Values: minimum direct gap and mean nearest-neighbour distance of 8 sheets that contain platinum, obtained from r2SCAN+rVV10 calculations run in VASP.

| crystal | form | minimum direct gap (eV) | mean nearest-neighbour distance (Å) |
|---|---|---|---|
| PtO2 | single layer | 2.507 | 2.035 |
| Pt2SnS6 | single layer | 2.273 | 2.409 |
| PtSeS | single layer | 1.900 | 2.438 |
| Pt2Se3S | single layer | 1.830 | 2.453 |
| PtSnSe2S2 | 3 layers | 1.383 | 2.468 |
| PtSe2 | turned 180°, Se over a deeper Se | 1.295 | 2.510 |
| PtSnSe4 | 3 layers | 0.990 | 2.553 |
| PtTeSe | single layer | 1.013 | 2.595 |

Where the minimum direct gap is larger, the mean nearest-neighbour distance tends to be smaller. PtTeSe goes against this: its minimum direct gap is larger than that of PtSnSe4 (1.013 eV against 0.990 eV), yet its mean nearest-neighbour distance is larger (2.595 Å against 2.553 Å).